### Net spin moments per atom for crystals that contain iron

The net spin moments per atom given here for 7 crystals that contain iron come from PBE calculations in VASP 6.6.1. The structures used here are those relaxed with PBEsol. The formula, not the calculation, gives the mean atomic mass.

```
crystal        structure  net moment per atom (μB)  mean atomic mass (u)
FeIr                R-3m                     0.000                   124
FeIrTeC           Pmn2_1                     0.000                    97
Sc2TaNbFe2Ru2       P4mm                     0.033                    85
FeHgSb2            P-3m1                     0.329                   125
In2FeCu4W           R-3m                     0.464                    90
Mn2FeNi4Pt          Pmm2                     1.289                    74
FeNi                Pmmn                     1.579                    57
```

Mean atomic mass and net spin moment per atom tend to run opposite ways: a higher mean atomic mass mostly means a smaller net spin moment per atom. The tendency fails for FeHgSb2 compared with FeIrTeC: mean atomic mass 125 u against 97 u, yet net spin moment per atom 0.329 μB against 0.000 μB, so its net spin moment per atom is larger despite its higher mean atomic mass.